Crystals of space group I4/mmm that contain oxygen compared by cohesive energies

We take 6 crystals of space group I4/mmm that contain oxygen and compare their cohesive energies, calculated with Hartree-Fock using VASP. The crystal structures were relaxed beforehand with r2SCAN, a different method from the one used here. The mean atomic mass column comes from the formula alone, not from the calculations.

| crystal | cohesive energy (eV/atom) | mean atomic mass (u) |
|---|---|---|
| Ca2SiO4 | 4.0 | 24.6 |
| Sr2SiO4 | 3.8 | 38.2 |
| Ba2SiO4 | 3.6 | 52.4 |
| Cd2SiO4 | 2.6 | 45.3 |
| SrO2 | 2.4 | 39.9 |
| BaO2 | 2.4 | 56.4 |

A higher mean atomic mass usually comes with a lower cohesive energy here, with some exceptions. Compare Ba2SiO4 and SrO2. The mean atomic mass of Ba2SiO4 is higher (52.4 u against 39.9 u), but its cohesive energy is higher (3.6 eV/atom against 2.4 eV/atom). Swap one element for the next one down the group and the cohesive energy goes down: Ca2SiO4 4.0 eV/atom, Sr2SiO4 3.8 eV/atom, Ba2SiO4 3.6 eV/atom.